**Log entry: mean nearest-neighbour distance, maximum zone-centre phonon frequency without LO shift and density of crystals of space group R3m that contain selenium**

The table below lists mean nearest-neighbour distance, maximum zone-centre phonon frequency without LO shift and density for 19 crystals of space group R3m that contain selenium, all calculated with PBE+D3(BJ) in the unnamed plane-wave code.

| crystal | mean nearest-neighbour distance (Å) | max. phonon at Γ, no LO shift (cm⁻¹) | density (g/cm³) |
|---|---|---|---|
| GaInSe3 | 2.514 | 285 | 5.51 |
| ZnPbTeSe | 2.700 | 216 | 6.33 |
| SbAsTe2Se | 2.885 | 198 | 6.41 |
| CdPbTeSe | 2.809 | 176 | 6.19 |
| GaSe | 2.459 | 302 | 5.05 |
| ScBiTe2Se | 2.892 | 236 | 6.79 |
| MoTeSe | 2.595 | 318 | 7.69 |
| InSbTeSe2 | 2.853 | 186 | 6.30 |
| W4SeS7 | 2.418 | 427 | 8.12 |
| Bi3SbTe3Se3 | 2.983 | 175 | 7.52 |
| SnTeSe | 2.926 | 169 | 6.62 |
| GaInTeSe | 2.638 | 246 | 5.53 |
| GaSbTe2Se | 2.843 | 185 | 6.45 |
| BiSbSe3 | 2.865 | 193 | 6.93 |
| InSe | 2.661 | 222 | 5.49 |
| MoSe2 | 2.526 | 346 | 7.14 |
| BiAsTe2Se | 2.920 | 191 | 7.23 |
| GaInSeS | 2.506 | 291 | 4.86 |
| WTeSe | 2.603 | 278 | 9.84 |

On the whole, crystals with a larger mean nearest-neighbour distance have a lower maximum zone-centre phonon frequency without LO shift, though not every pair follows this. Not every pair follows it. For ScBiTe2Se the mean nearest-neighbour distance is 2.892 Å and for CdPbTeSe it is 2.809 Å, but the maximum zone-centre phonon frequency without LO shift of ScBiTe2Se (236 cm⁻¹) is higher than that of CdPbTeSe (176 cm⁻¹). Bi3SbTe3Se3 comes out with the largest mean nearest-neighbour distance, 2.983 Å. The smallest mean nearest-neighbour distance belongs to W4SeS7, at 2.418 Å.